The band gap, mean nearest-neighbour distance and density in this table belong to 8 crystals of space group R3m that contain oxygen and result from calculations with optB88-vdW in SIESTA 5.4.2. The mean atomic mass is not a result of the calculations. It follows directly from the formula.

| crystal | mean atomic mass (u) | band gap (eV) | mean nearest-neighbour distance (Å) | density (g/cm³) |
|---|---|---|---|---|
| PbTiO3 | 60.6 | 2.3 | 2.025 | 7.946 |
| BaTi2PbO6 | 53.6 | 2.4 | 2.048 | 6.881 |
| BaTiO3 | 46.6 | 2.3 | 2.074 | 5.843 |
| InPO3 | 38.8 | 0.6 | 1.709 | 5.272 |
| AgPO3 | 37.4 | 1.2 | 1.723 | 4.660 |
| Cr3Fe2O8 | 30.4 | 0.0 | 1.910 | 4.731 |
| NaPO3 | 20.4 | 2.5 | 1.679 | 2.458 |
| LiAlO2 | 16.5 | 5.4 | 1.903 | 2.989 |

The density ranges from 2.458 g/cm³ for NaPO3 up to 7.946 g/cm³ for PbTiO3. In general, a higher mean atomic mass goes with a higher density in this table. AgPO3 does not fit this tendency: its mean atomic mass is higher than that of Cr3Fe2O8 (37.4 u against 30.4 u), yet its density is lower, 4.660 g/cm³ against 4.731 g/cm³. If you average the density over the 3 crystals that contain titanium, you get 6.890 g/cm³. For the remaining crystals you get 4.022 g/cm³.